# Computed Fermi velocity and density of states near the Fermi level for crystals that contain oxygen

Here we summarize PBEsol calculations in VASP of the Fermi velocity and density of states near the Fermi level for 15 crystals that contain oxygen. Before these calculations, all structures had been relaxed with PBE.

```
crystal           mean Fermi velocity (×10⁵ m/s)  DOS within 0.2 eV of the Fermi level (states/eV per atom)
CoO (NiAs type)                              1.5                                                      1.177
FeO (NiAs type)                              1.8                                                      0.810
LiMnO2 (R3m)                                 1.5                                                      0.706
ZrTi2O (Cmmm)                                2.8                                                      0.658
CuO (P4_2/mmc)                               3.0                                                      0.560
FePbO2 (P4/mmm)                              3.2                                                      0.544
SrFeO2 (P4/mmm)                              3.3                                                      0.485
ZnFeO2 (P4/mmm)                              3.9                                                      0.478
MgFeO2 (P4/mmm)                              3.9                                                      0.444
Ti2CO (R-3m)                                 4.5                                                      0.436
InCuO2 (R3m)                                 1.9                                                      0.402
Ti2O (CdI2 type)                             3.7                                                      0.367
Zr2CO (R-3m)                                 6.4                                                      0.299
Hf2CO (R-3m)                                 6.9                                                      0.262
LiInO (P4/mmm)                               7.4                                                      0.163
```

Along Ti2CO 4.5 ×10⁵ m/s, Zr2CO 6.4 ×10⁵ m/s, Hf2CO 6.9 ×10⁵ m/s, where one element moves down its group and the rest stays the same, the Fermi velocity goes up at every step. Crystals with a higher Fermi velocity mostly have a lower density of states near the Fermi level, though the trend is not strict. One exception is SrFeO2, with a Fermi velocity of 3.3 ×10⁵ m/s and a density of states near the Fermi level of 0.485 states/eV per atom, compared with InCuO2, with a Fermi velocity of 1.9 ×10⁵ m/s and a density of states near the Fermi level of 0.402 states/eV per atom. Its Fermi velocity is higher, but its density of states near the Fermi level is higher. A second exception is Ti2CO against Ti2O: Ti2CO has the higher Fermi velocity (4.5 ×10⁵ m/s against 3.7 ×10⁵ m/s), yet its density of states near the Fermi level of 0.436 states/eV per atom is higher than the 0.367 states/eV per atom of Ti2O.